Below are WC results for 18 crystals of space group F-43m. The calculations were run in GPAW 26.7.0 and give the mean nearest-neighbour distance and band gap of each crystal.

| crystal | mean nearest-neighbour distance (Å) | band gap (eV) |
|---|---|---|
| NiCu2Sn | 2.591 | 0.00 |
| BaSrZnWO6 | 2.120 | 2.92 |
| NiCu2Ag | 2.538 | 0.00 |
| TiCu4Pt | 2.512 | 0.00 |
| InNiCu2 | 2.584 | 0.00 |
| ZrSiO4 | 1.686 | 5.14 |
| SiSn6O8 | 1.946 | 1.29 |
| Si5CN8 | 1.728 | 1.94 |
| TiSi5N8 | 1.854 | 3.13 |
| SiPb6O8 | 2.004 | 2.09 |
| TiCu4Ru | 2.499 | 0.00 |
| HfInIrRu | 2.776 | 0.00 |
| Fe2CoGe | 2.450 | 0.00 |
| HfAlIrRu | 2.701 | 0.00 |
| SiGe6O8 | 1.835 | 2.29 |
| HfTlIrRu | 2.798 | 0.00 |
| ZrSi5N8 | 1.864 | 3.14 |
| ZnAl4CdO8 | 1.943 | 3.18 |

Crystals with a larger mean nearest-neighbour distance tend to have a smaller band gap. The trend is not strict. Compare ZnAl4CdO8 with Si5CN8. The mean nearest-neighbour distance is 1.943 Å for ZnAl4CdO8 and 1.728 Å for Si5CN8. The band gap, however, is 3.18 eV for ZnAl4CdO8 and 1.94 eV for Si5CN8, so that of ZnAl4CdO8 is larger. The tendency also fails for BaSrZnWO6 compared with SiSn6O8. The mean nearest-neighbour distance is 2.120 Å for BaSrZnWO6 and 1.946 Å for SiSn6O8, so BaSrZnWO6 has the larger mean nearest-neighbour distance. The band gap is 2.92 eV for BaSrZnWO6 and 1.29 eV for SiSn6O8, so that of BaSrZnWO6 is larger. The mean nearest-neighbour distance of HfTlIrRu is the largest in this set, at 2.798 Å. At the other end, ZrSiO4 has a mean nearest-neighbour distance of 1.686 Å. For SiGe6O8 1.835 Å, SiSn6O8 1.946 Å, SiPb6O8 2.004 Å, the mean nearest-neighbour distance increases monotonically. The only change along the series is one element descending its group. Measured band gaps are usually larger than those obtained with WC.